### Crystals of space group R-3c: lattice parameter c, transverse speed of sound and c-axis lattice thermal conductivity at 300 K

These 6 crystals of space group R-3c are listed with their lattice parameter c, transverse speed of sound and c-axis lattice thermal conductivity at 300 K, which we calculated with PET-OMat-S in UPET.

| crystal | c (Å) | transverse speed of sound (km/s) | c-axis lattice thermal conductivity at 300 K (W/(m K)) |
|---|---|---|---|
| AlBO3 | 13.87 | 5.993 | 35 |
| GaBO3 | 14.41 | 4.489 | 14 |
| LaAlO3 | 13.19 | 4.250 | 8 |
| Al2S3 | 16.44 | 4.240 | 11 |
| LuBO3 | 16.19 | 3.146 | 9 |
| Al2Se3 | 17.44 | 2.858 | 6 |

Looking at transverse speed of sound, the range runs from 2.858 km/s for Al2Se3 up to 5.993 km/s for AlBO3. On the whole, the crystals with a higher c-axis lattice thermal conductivity at 300 K are also the ones with a higher transverse speed of sound. Compare Al2S3 and LaAlO3. The c-axis lattice thermal conductivity at 300 K of Al2S3 is higher (11 W/(m K) against 8 W/(m K)), but its transverse speed of sound is lower (4.240 km/s against 4.250 km/s).